This section reports the Debye temperature and lattice parameter a of 11 crystals of space group P3m1 that contain sulfur. The values were computed at the PBEsol level using VASP 6.6.1. Whether each of these crystals can actually be made is not shown by such calculations. Some are known only on paper.

| crystal | elastic Debye temperature (K) | a (Å) |
|---|---|---|
| Mg3HgTe2S2 | 195.6 | 4.304 |
| Zn3HgTe2S2 | 206.2 | 4.133 |
| BaTiS3 | 283.5 | 4.309 |
| Zn3CdS4 | 306.0 | 3.855 |
| Zn4TeS3 | 302.0 | 3.911 |
| Ge2SnS3 | 285.0 | 3.851 |
| Cd3HgTe2S2 | 165.1 | 4.361 |
| MgCd2TeS2 | 207.5 | 4.237 |
| Zn2HgSeS2 | 236.0 | 3.969 |
| MgCd3Se2S2 | 208.4 | 4.196 |
| Mg2Zn2SeS3 | 309.5 | 3.939 |

A larger lattice parameter a usually goes together with a lower Debye temperature in this table. The tendency does not hold for BaTiS3 and Zn3HgTe2S2. Of the two, BaTiS3 has the larger lattice parameter a, at 4.309 Å compared with 4.133 Å. Its Debye temperature, however, is higher: 283.5 K compared with 206.2 K. Mg2Zn2SeS3 and Ge2SnS3 form a second exception. Mg2Zn2SeS3 has the larger lattice parameter a of the two, at 3.939 Å against 3.851 Å. Its Debye temperature, however, is higher than that of Ge2SnS3, at 309.5 K against 285.0 K. The 4 crystals that contain mercury have a mean Debye temperature of 200.7 K. For the others, the mean is 271.7 K. The Debye temperature ranges from 165.1 K for Cd3HgTe2S2 to 309.5 K for Mg2Zn2SeS3. Mg3HgTe2S2 and BaTiS3 have nearly the same lattice parameter a, at 4.304 Å and 4.309 Å. Their Debye temperatures, however, differ clearly: 195.6 K and 283.5 K.